Results for films that contain germanium: density of states near the Fermi level, mean nearest-neighbour distance and work function

The table lists 13 films that contain germanium with their density of states near the Fermi level, mean nearest-neighbour distance and work function. We calculated these values with PBEsol, using GPAW.

```
crystal            crystal structure                     film  DOS within 0.2 eV of the Fermi level (states/eV per atom)  mean nearest-neighbour distance (Å)  work function (eV)
YAl2Ge2(11-20)                 P-3m1                    8.5 Å                                                      0.588                                2.610                4.03
Ga2Pt2Ge(0001)                     –  10 Å, Ge at the surface                                                      0.475                                2.579                4.54
FeGe(10-10)                        –   7 Å, Ge at the surface                                                      0.853                                2.394                4.59
Be2GaCo4Ge(11-20)               R-3m                    3.8 Å                                                      1.634                                2.289                4.93
Li2AgGe(110)                 Heusler                    4.4 Å                                                      0.465                                2.658                3.31
VGeSn(010)                      Fdd2                    9.0 Å                                                      0.947                                2.593                4.34
Hf3Ge2(100)                   P4/mbm                    3.6 Å                                                      1.412                                2.742                3.98
CoAuSiGe(100)                 Pmn2_1                    3.6 Å                                                      0.724                                2.284                4.65
BaPtGe(001)                    P2_13                   10.1 Å                                                      0.556                                2.641                3.05
Ni2SiGe(010)                  Pmc2_1                   11.2 Å                                                      0.498                                2.283                4.48
SrNi2Ge2(101)                 I4/mmm                    3.8 Å                                                      0.638                                2.391                4.46
NiGe(110)                       Pnma                    8.7 Å                                                      0.456                                2.288                4.56
MoSiGe(110)                     I4mm                    4.6 Å                                                      0.747                                2.517                4.31
```

We observe an inverse trend between the work function and the mean nearest-neighbour distance. Exceptions may occur. Compare FeGe(10-10) with Ni2SiGe(010). The work function is larger for FeGe(10-10) (4.59 eV against 4.48 eV). The mean nearest-neighbour distance is larger for FeGe(10-10) (2.394 Å against 2.283 Å). The mean nearest-neighbour distance reaches its maximum of 2.742 Å for Hf3Ge2(100). Its minimum, 2.283 Å, belongs to Ni2SiGe(010).